Point defects in crystals that contain arsenic and their calculated outward shift of the neighbours and maximum shift of a host atom

The following table summarizes the outward shift of the neighbours and maximum shift of a host atom of 14 point defects in crystals that contain arsenic, as calculated with VASP at the PBEsol level.

| crystal | crystal structure | defect | mean outward shift of neighbours (Å) | max. shift of a host atom (Å) |
|---|---|---|---|---|
| Ga3SbAsP | P3m1 | Ga vacancy (next to 3 P and 1 Sb), cell of 23 atoms | -0.50 | 2.07 |
| In3Sb2As | Imm2 | Sb vacancy (site 2 of 2), −0.75% biaxial strain in the (100) plane, cell of 29 atoms | -0.20 | 0.75 |
| Ga3In4Sb3As4 | Cm | Ga vacancy (site 2 of 3), cell of 27 atoms | -0.30 | 0.64 |
| Al5As4P | Cm | As vacancy (site 3 of 4), cell of 29 atoms | -0.30 | 0.53 |
| Ga3B4As7 | R3m | Ga vacancy (site 1 of 3), cell of 41 atoms | -0.36 | 0.43 |
| Ga3AsP2 | P3m1 | Ga vacancy (next to 1 As and 3 P), cell of 23 atoms | -0.22 | 0.41 |
| RbZn4As3 | P4/mmm | Zn vacancy, cell of 31 atoms | -0.09 | 0.24 |
| AlInAsP | R3m | Al-on-P antisite (next to 1 Al and 3 In), cell of 32 atoms | 0.10 | 0.23 |
| In6SbAs5 | P3m1 | Sb-on-In antisite (site 6 of 6), cell of 36 atoms | 0.12 | 0.13 |
| Al2GaAsP2 | Imm2 | Ga-on-As antisite, cell of 30 atoms | 0.02 | 0.13 |
| In3SbAs2 | P3m1 | In-on-Sb antisite, cell of 24 atoms | 0.00 | 0.09 |
| In4Sb3As | P-43m | In-on-As antisite, cell of 32 atoms | 0.08 | 0.08 |
| BaNaCeAsO6 | F-43m | Na vacancy, cell of 39 atoms | 0.08 | 0.08 |
| Al2AsP | R3m | P-on-Al antisite (next to 1 As and 3 P), cell of 28 atoms | 0.04 | 0.07 |

On the whole, crystals with a larger maximum shift of a host atom are found to have a smaller outward shift of the neighbours. This tendency does not hold for the Sb-on-In antisite in In6SbAs5 and the P-on-Al antisite in Al2AsP. Although the Sb-on-In antisite in In6SbAs5 has the larger maximum shift of a host atom of the two (0.13 Å against 0.07 Å), its outward shift of the neighbours, 0.12 Å, is larger than that of the P-on-Al antisite in Al2AsP, 0.04 Å. Among the crystals considered, the Sb-on-In antisite in In6SbAs5 has the largest outward shift of the neighbours, at 0.12 Å, while the smallest outward shift of the neighbours, -0.50 Å, is obtained for the Ga vacancy in Ga3SbAsP.